# Calculated band gap, ionisation energy, surface energy and electron affinity of films with (11-20) faces

All values below come from PBEsol calculations in VASP 6.6.1 and give the band gap, ionisation energy, surface energy and electron affinity of 15 films with (11-20) faces.

```
crystal	crystal structure	film	band gap (eV)	ionisation energy (eV)	surface energy (J/m²)	electron affinity (eV)
GdY2N3(11-20)	P-3m1	3.4 Å	0.604	2.474	1.7	1.87
Li3AgPCl(11-20)	R3m	3.5 Å	1.289	3.377	0.5	2.09
BaAg2S2(11-20)	P-3m1	6.5 Å	1.150	3.943	0.5	2.79
ScGaN2(11-20)	R3m	5.0 Å	1.185	4.313	1.6	3.13
CaPbS2(11-20)	R-3m	6.1 Å	0.336	3.904	0.8	3.57
MgZnSe2(11-20)	R3m	12.2 Å	2.080	5.933	0.4	3.85
Al2GaN3(11-20)	P3m1	4.7 Å	1.474	5.355	2.3	3.88
SnPb4TeSe4(11-20)	R3m	6.5 Å	0.406	4.473	0.5	4.07
Si2Ge5C(11-20)	P3m1	3.8 Å	0.622	4.954	0.5	4.33
CdGeAsP(11-20)	R3m	4.1 Å	1.144	5.509	0.4	4.36
AlGaO3(11-20)	R3m	6.2 Å	2.353	6.839	1.5	4.49
GaIn3N4(11-20)	R3m	5.2 Å	0.514	5.122	1.5	4.61
NbCuO3(11-20)	R-3c	10.3 Å	0.897	5.677	0.7	4.78
MgSnO3(11-20)	R-3	10.6 Å	1.371	6.811	1.6	5.44
RhF3(11-20)	R-3c	4.9 Å	0.210	7.019	1.1	6.81
```

The electron affinity ranges from 1.87 eV for GdY2N3(11-20) to 6.81 eV for RhF3(11-20). As a rule, where the ionisation energy is higher, the electron affinity is larger too. Not every pair follows the rule. The ionisation energy of MgZnSe2(11-20) is higher than that of GaIn3N4(11-20), 5.933 eV against 5.122 eV, yet its electron affinity, 3.85 eV, is smaller than that of GaIn3N4(11-20), 4.61 eV. The mean electron affinity is 4.90 eV for the 3 crystals that contain oxygen and 3.78 eV for all others.